## Calculated longitudinal speed of sound, Young's modulus and transverse speed of sound for crystals of three elements

Below are 16 crystals of three elements, each with its longitudinal speed of sound, Young's modulus and transverse speed of sound as calculated with EAM in LAMMPS.

| crystal | structure | longitudinal speed of sound (km/s) | Young's modulus (GPa) | transverse speed of sound (km/s) |
|---|---|---|---|---|
| Al12AgAu3 | Im-3m | 4.419 | 67 | 1.964 |
| Pd3Pt5Mo4 | C2 | 3.951 | 94 | 1.488 |
| Al2Cu2Pt | C2/m | 4.381 | 104 | 2.060 |
| Cu2AgPt | C2/m | 3.744 | 112 | 1.782 |
| Fe2CoNi | P3m1 | 4.806 | 114 | 2.232 |
| CoNi3Pd4 | R-3m | 4.753 | 143 | 2.254 |
| Ta8NiPt3 | P422 | 3.878 | 149 | 1.806 |
| TaCo6Mo | P4/mmm | 4.937 | 150 | 2.269 |
| NiCu9Pt2 | Cmmm | 4.366 | 154 | 2.180 |
| Co2AgPd | P2/m | 5.026 | 155 | 2.383 |
| Ni2PdPt | P4mm | 4.427 | 157 | 2.058 |
| Fe2PdPt | Cmmm | 4.531 | 158 | 2.097 |
| Fe7Co5Ni2 | P2/m | 5.477 | 162 | 2.689 |
| Fe3Pd3Pt2 | P-4m2 | 4.648 | 162 | 2.085 |
| CoNiPt2 | I-4m2 | 4.316 | 165 | 1.900 |
| CoNi2Cu3 | Pmmm | 5.020 | 171 | 2.732 |

The transverse speed of sound ranges from 1.488 km/s for Pd3Pt5Mo4 up to 2.732 km/s for CoNi2Cu3. Crystals with a higher longitudinal speed of sound mostly have a higher transverse speed of sound too. Ni2PdPt and NiCu9Pt2 go against this. Ni2PdPt has the higher longitudinal speed of sound, 4.427 km/s to 4.366 km/s, while its transverse speed of sound of 2.058 km/s is lower than the 2.180 km/s of NiCu9Pt2. Mean transverse speed of sound: 1.940 km/s for the 9 crystals that contain platinum, 2.360 km/s for all others.